# Work function and density of states near the Fermi level for a set of films with (001) faces

Below are 11 films with (001) faces with their work function and density of states near the Fermi level. Each value was calculated in the unnamed plane-wave code with r2SCAN+SOC. The crystal structures were relaxed with PBE before these calculations.

```json
[
  {"crystal": "TiW2(001)", "crystal structure": "C2/m", "film": "9.0 Å", "work function (eV)": 3.26, "DOS within 0.2 eV of the Fermi level (states/eV per atom)": 0.9},
  {"crystal": "W(001)", "crystal structure": "bcc", "film": "14.3 Å", "work function (eV)": 4.11, "DOS within 0.2 eV of the Fermi level (states/eV per atom)": 0.7},
  {"crystal": "W2Mo5(001)", "crystal structure": "C2/m", "film": "15.7 Å", "work function (eV)": 3.80, "DOS within 0.2 eV of the Fermi level (states/eV per atom)": 0.7},
  {"crystal": "CoWP(001)", "crystal structure": "Pnma", "film": "10.1 Å", "work function (eV)": 4.34, "DOS within 0.2 eV of the Fermi level (states/eV per atom)": 0.6},
  {"crystal": "HfTiN2(001)", "crystal structure": "Pmmn", "film": "6.2 Å", "work function (eV)": 3.44, "DOS within 0.2 eV of the Fermi level (states/eV per atom)": 0.5},
  {"crystal": "Au2Pd(001)", "crystal structure": "–", "film": "12 Å, Au at the surface", "work function (eV)": 5.18, "DOS within 0.2 eV of the Fermi level (states/eV per atom)": 0.4},
  {"crystal": "AgAuPd(001)", "crystal structure": "–", "film": "12 Å, Ag at the surface", "work function (eV)": 4.19, "DOS within 0.2 eV of the Fermi level (states/eV per atom)": 0.4},
  {"crystal": "CuAuPd(001)", "crystal structure": "–", "film": "12 Å, Cu at the surface", "work function (eV)": 4.39, "DOS within 0.2 eV of the Fermi level (states/eV per atom)": 0.4},
  {"crystal": "Cu2Sb(001)", "crystal structure": "P4/nmm", "film": "6.1 Å", "work function (eV)": 4.85, "DOS within 0.2 eV of the Fermi level (states/eV per atom)": 0.3},
  {"crystal": "LiAuPd(001)", "crystal structure": "–", "film": "12 Å, Li at the surface", "work function (eV)": 2.67, "DOS within 0.2 eV of the Fermi level (states/eV per atom)": 0.3},
  {"crystal": "HfN(001)", "crystal structure": "rock salt", "film": "13.6 Å", "work function (eV)": 2.18, "DOS within 0.2 eV of the Fermi level (states/eV per atom)": 0.3}
]
```

- The work function is largest for Au2Pd(001) and smallest for HfN(001). The values are 5.18 eV and 2.18 eV.
- In this table, the work function says little about the density of states near the Fermi level.
- W(001) and AgAuPd(001) have nearly the same work function (4.11 eV and 4.19 eV). Their density of states near the Fermi level differs clearly: 0.7 states/eV per atom against 0.4 states/eV per atom.